We calculate the defect formation energy, outward shift of the neighbours and maximum shift of a host atom of 10 carbon vacancies with PET-MAD-S 1.6 in UPET and collect the values in the table below.

| crystal | crystal structure | defect | defect formation energy (eV) | mean outward shift of neighbours (Å) | max. shift of a host atom (Å) |
|---|---|---|---|---|---|
| ZrTaC2 | R-3m | C vacancy, cell of 27 atoms | 1.22 | 0.1 | 0.144 |
| Si6GeC5 | Pmm2 | C vacancy (site 1 of 3), cell of 47 atoms | 3.78 | -0.1 | 0.322 |
| Zr2Al4C5 | R-3m | C vacancy (next to 5 Al), cell of 32 atoms | 0.72 | 0.1 | 0.401 |
| Si3C | Fmm2 | C vacancy, cell of 31 atoms | 0.95 | -0.2 | 1.332 |
| Zr2Hf2C3 | R3m | C vacancy (site 3 of 3), cell of 27 atoms | 1.86 | 0.1 | 0.201 |
| Ta8C5 | R-3m | C vacancy (site 3 of 3), cell of 25 atoms | -0.24 | 0.0 | 0.041 |
| TiC | R-3m | C vacancy, +3% biaxial strain in the (111) plane, cell of 31 atoms | 0.64 | 0.1 | 0.128 |
| Si3GeSn2C4 | P3m1 | C vacancy (next to 3 Si and 1 Sn), cell of 39 atoms | 1.94 | 0.0 | 0.403 |
| Si9C | I-4m2 | C vacancy, cell of 49 atoms | 0.38 | 0.3 | 0.377 |
| Ge3C | P3m1 | C vacancy, cell of 35 atoms | 0.21 | -0.3 | 1.598 |

The defect formation energy ranges from -0.24 eV for the C vacancy in Ta8C5 to 3.78 eV for the C vacancy in Si6GeC5. The defect formation energy and the maximum shift of a host atom show no clear relation in this table. Averaged over the 3 crystals that contain germanium, the defect formation energy is 1.98 eV. The remaining crystals average 0.79 eV. The defect energies are for neutral defects, with atoms exchanged with the pure elements.